## Computed Young's modulus, minimum optical phonon frequency, elastic constant C44 and lattice parameter a of selected crystals of the Cu3Au type

For 7 crystals of the Cu3Au type, we calculated the Young's modulus, minimum optical phonon frequency, elastic constant C44 and lattice parameter a with MACE-MPA-0, using MACE 0.3.16, and collect the results in the following table.

```
crystal  Young's modulus (GPa)  min. optical phonon at Γ (cm⁻¹)  C44 (GPa)   a (Å)
GaNi3                    190.7                            158.1      110.2  3.5807
FeCu3                    131.3                            150.9       84.0  3.6561
Fe3Pd                    108.5                            125.5       78.6  3.7319
TaRh3                    384.6                            114.1      176.7  3.9031
ZrIr3                    409.9                             99.8      210.3  3.9900
MgIn3                     25.2                             62.9        9.6  4.6499
AuSn3                     11.4                            −25.8        9.0  4.6425
```

Ranking the crystals by elastic constant C44 gives exactly the same order as ranking them by Young's modulus. Among the crystals in the table, ZrIr3 has the highest elastic constant C44 (210.3 GPa) and AuSn3 has the lowest elastic constant C44 (9.0 GPa).

As is common practice, imaginary frequencies are listed here as negative numbers. Wherever such a value appears, the structure should be regarded as unstable in this form.